Computed surface energy, ionisation energy and electron affinity of films with (100) faces

Below are the surface energy, ionisation energy and electron affinity of 9 films with (100) faces. These were computed, not measured. We used PBE as run in Quantum ESPRESSO.

```
crystal         crystal structure    film  surface energy (J/m²)  ionisation energy (eV)  electron affinity (eV)
Zn4CdS5(100)                I-4m2   3.9 Å                    0.3                   5.942                     3.5
Na2BiSbO4(100)                 C2  11.8 Å                    0.4                   5.477                     3.9
HfTiO4(100)                Pmn2_1   7.8 Å                    0.5                   7.381                     3.5
GaIn2As2P(100)              I-4m2   8.4 Å                    0.5                   4.961                     4.1
PdPtS2(100)                  P2/m  15.3 Å                    0.6                   5.427                     5.3
InBiO3(100)                  Pnma  12.2 Å                    0.6                   5.812                     3.8
Al5As2P3(100)                Imm2   5.9 Å                    0.9                   5.431                     5.1
ZnGeN2(100)                Pna2_1  11.0 Å                    1.5                   5.506                     4.5
GaAlN2(100)                Pca2_1   5.5 Å                    1.7                   5.619                     3.5
```

Electron affinity and ionisation energy tended to move in opposite directions. A larger electron affinity usually came with a lower ionisation energy. Al5As2P3(100) went against this. Its electron affinity was larger than that of GaIn2As2P(100) (5.1 eV against 4.1 eV). Yet its ionisation energy was higher: 5.431 eV against 4.961 eV. The ionisation energy was highest for HfTiO4(100) (7.381 eV) and lowest for GaIn2As2P(100) (4.961 eV). Among the crystals that contain oxygen, 3 in all, the ionisation energy averaged 6.223 eV. The remaining crystals averaged 5.481 eV.